**A table of crystals that contain oxygen with band gap and effective electron mass**

This table lists 10 crystals that contain oxygen. For each one it gives the band gap and effective electron mass. All values were calculated with PBE in VASP 6.6.1. Measured band gaps are usually larger than those from PBE.

```
crystal             band gap (eV)  electron mass (mₑ)
LaSc2BiO6 (P-3m1)             1.5                0.53
ZrTiO4 (C2/m)                 2.7                0.80
SrCuBiO3 (Cmcm)               1.4                0.44
BaNbCrPbO6 (F-43m)            0.9                0.62
La3Ge2N3O4 (I-4m2)            0.3                0.27
Sc4ZrHfO10 (Amm2)             4.5                2.28
AlGaAg2O4 (P-6m2)             0.9                0.41
Li2NbVO6 (R-3)                1.3                0.57
Hf2SiGeO8 (C222)              3.3                0.59
KLiTa2O6 (R3)                 2.7                0.66
```

For the effective electron mass, the two ends are Sc4ZrHfO10 at 2.28 mₑ and La3Ge2N3O4 at 0.27 mₑ. Now compare the effective electron mass with the band gap. A larger effective electron mass mostly comes with a larger band gap. Here's an exception. The effective electron mass of BaNbCrPbO6, 0.62 mₑ, is larger than the 0.53 mₑ of LaSc2BiO6. Even so, the band gap of BaNbCrPbO6 is smaller: 0.9 eV, where LaSc2BiO6 has 1.5 eV.